For 10 crystals that contain bismuth I computed the effective hole mass, minimum direct gap and effective electron mass with r2SCAN in VASP 6.6.1, and the results are collected in the table below. The geometries used here come from an earlier relaxation with PBEsol. The mean atomic mass is included for reference and follows from the formula, not from any calculation.

| crystal | structure | mean atomic mass (u) | hole mass (mₑ) | minimum direct gap (eV) | electron mass (mₑ) |
|---|---|---|---|---|---|
| TlBiTeSe | R3m | 154.98 | 0.1 | 0.43 | 0.124 |
| KSn2BiO6 | Amm2 | 58.15 | 1.6 | 2.94 | 0.327 |
| TaPb2BiO6 | Amm2 | 90.03 | 0.6 | 2.11 | 0.540 |
| ZnSiBi2O6 | R3 | 60.74 | 1.3 | 3.53 | 0.561 |
| LaIn2BiO6 | R32 | 67.35 | 2.1 | 2.38 | 0.647 |
| ZnGeBi2O6 | R3 | 65.20 | 1.8 | 3.69 | 0.684 |
| Cs2CuBiF6 | Fm-3m | 65.23 | 1.4 | 1.76 | 0.874 |
| KHf2BiO6 | Amm2 | 70.11 | 1.8 | 4.42 | 1.123 |
| Cs2NaBiF6 | Fm-3m | 61.18 | 5.7 | 5.81 | 1.472 |
| SnPbBi2O6 | R32 | 83.99 | 0.4 | 1.09 | 2.071 |

There is a general tendency for the minimum direct gap to be larger where the effective hole mass is larger, with some exceptions. The trend breaks for LaIn2BiO6 relative to ZnSiBi2O6, where a larger effective hole mass (2.1 mₑ rather than 1.3 mₑ) comes with a minimum direct gap that is smaller, namely 2.38 eV rather than 3.53 eV. Looking at the minimum direct gap, the extremes are Cs2NaBiF6 at 5.81 eV and TlBiTeSe at 0.43 eV.